For 11 films with (100) faces, the density of states near the Fermi level and mean nearest-neighbour distance were calculated with PBE in VASP. The results are given below.

```json
[
  {"crystal": "IrTe2(100)", "crystal structure": "–", "film": "10 Å, Te at the surface", "DOS within 0.2 eV of the Fermi level (states/eV per atom)": 0.5, "mean nearest-neighbour distance (Å)": 2.6099},
  {"crystal": "Pd2Pt2Ru(100)", "crystal structure": "–", "film": "8 Å, Ru at the surface", "DOS within 0.2 eV of the Fermi level (states/eV per atom)": 1.6, "mean nearest-neighbour distance (Å)": 2.6492},
  {"crystal": "AlNiCu(100)", "crystal structure": "Imm2", "film": "6.8 Å", "DOS within 0.2 eV of the Fermi level (states/eV per atom)": 0.6, "mean nearest-neighbour distance (Å)": 2.4718},
  {"crystal": "TaW(100)", "crystal structure": "P2/m", "film": "3.8 Å", "DOS within 0.2 eV of the Fermi level (states/eV per atom)": 1.1, "mean nearest-neighbour distance (Å)": 2.5400},
  {"crystal": "HfTiSi2(100)", "crystal structure": "–", "film": "7 Å, Ti at the surface", "DOS within 0.2 eV of the Fermi level (states/eV per atom)": 0.6, "mean nearest-neighbour distance (Å)": 2.4978},
  {"crystal": "WP(100)", "crystal structure": "Pnma", "film": "11.4 Å", "DOS within 0.2 eV of the Fermi level (states/eV per atom)": 0.5, "mean nearest-neighbour distance (Å)": 2.4583},
  {"crystal": "CoRuSi2(100)", "crystal structure": "P2_1", "film": "13.8 Å", "DOS within 0.2 eV of the Fermi level (states/eV per atom)": 0.5, "mean nearest-neighbour distance (Å)": 2.3248},
  {"crystal": "CuAu3Sn4(100)", "crystal structure": "C2/m", "film": "11.0 Å", "DOS within 0.2 eV of the Fermi level (states/eV per atom)": 0.5, "mean nearest-neighbour distance (Å)": 2.6913},
  {"crystal": "InAg3Sn2(100)", "crystal structure": "–", "film": "7 Å, Sn at the surface", "DOS within 0.2 eV of the Fermi level (states/eV per atom)": 0.6, "mean nearest-neighbour distance (Å)": 2.9443},
  {"crystal": "Sn(100)", "crystal structure": "I4_1/amd", "film": "11.9 Å", "DOS within 0.2 eV of the Fermi level (states/eV per atom)": 0.5, "mean nearest-neighbour distance (Å)": 3.0083},
  {"crystal": "HfTi2Ni3(100)", "crystal structure": "–", "film": "8 Å, Hf at the surface", "DOS within 0.2 eV of the Fermi level (states/eV per atom)": 0.8, "mean nearest-neighbour distance (Å)": 2.5111}
]
```

At 3.0083 Å, the mean nearest-neighbour distance of Sn(100) is the largest in the set. The mean nearest-neighbour distance of CoRuSi2(100), 2.3248 Å, is the smallest. The density of states near the Fermi level and the mean nearest-neighbour distance show no clear relation in this table.